Calculated electron mean free path at 300 K, volume per atom, longitudinal speed of sound and transverse speed of sound of crystals of four elements

The table lists 6 crystals of four elements with their electron mean free path at 300 K, volume per atom, longitudinal speed of sound and transverse speed of sound, all calculated with PBEsol in the unnamed plane-wave code.

```
crystal,electron mean free path at 300 K (nm),volume per atom (Å³),longitudinal speed of sound (km/s),transverse speed of sound (km/s)
Ta2Nb2CN (P3m1),6.71,13.52,6.049,3.3
TaNb2WC2 (P3m1),8.22,13.36,6.104,3.4
NbW2CN2 (Amm2),5.93,10.36,7.160,4.2
TaWMoAs3 (R3),6.20,16.23,5.486,3.1
Ti2NbCN2 (I4/mmm),5.04,9.93,9.523,5.7
TiAlCuRh (F-43m),2.26,13.65,5.865,2.7
```

Here the ranking by volume per atom turns the ranking by longitudinal speed of sound around completely, with no crystal out of place. The mean volume per atom is 11.27 Å³ for the 3 crystals that contain nitrogen and 14.41 Å³ for those that do not. The largest volume per atom in the set belongs to TaWMoAs3 at 16.23 Å³, the smallest to Ti2NbCN2 at 9.93 Å³.